### Table of phonon-limited resistivity at 300 K and transverse speed of sound for crystals of four elements

I ran PBEsol calculations in the unnamed plane-wave code on 7 crystals of four elements to get their phonon-limited resistivity at 300 K and transverse speed of sound. The table gives the results.

\begin{tabular}{lrrr}
\hline
crystal & structure & resistivity from phonons at 300 K (μΩ cm) & transverse speed of sound (km/s) \\
\hline
RhIrWMo & Pmmm & 7 & 3.358 \\
TiVMoC2 & R3m & 20 & 4.610 \\
HfTaNb2C4 & I-4m2 & 21 & 4.519 \\
Nb3VCN3 & P3m1 & 25 & 5.050 \\
TiNb4CN4 & P3m1 & 33 & 4.938 \\
ZrTi2WC4 & I-4m2 & 40 & 5.007 \\
Nb4Ru2CN & P-3m1 & 58 & 3.112 \\
\hline
\end{tabular}

Of all entries, Nb3VCN3 comes out with the highest transverse speed of sound (5.050 km/s), while Nb4Ru2CN has the lowest (3.112 km/s). Knowing the transverse speed of sound of a crystal in this table tells me little about its phonon-limited resistivity at 300 K. For the 3 entries that contain titanium, the mean transverse speed of sound comes to 4.852 km/s, compared with 4.010 km/s for all others.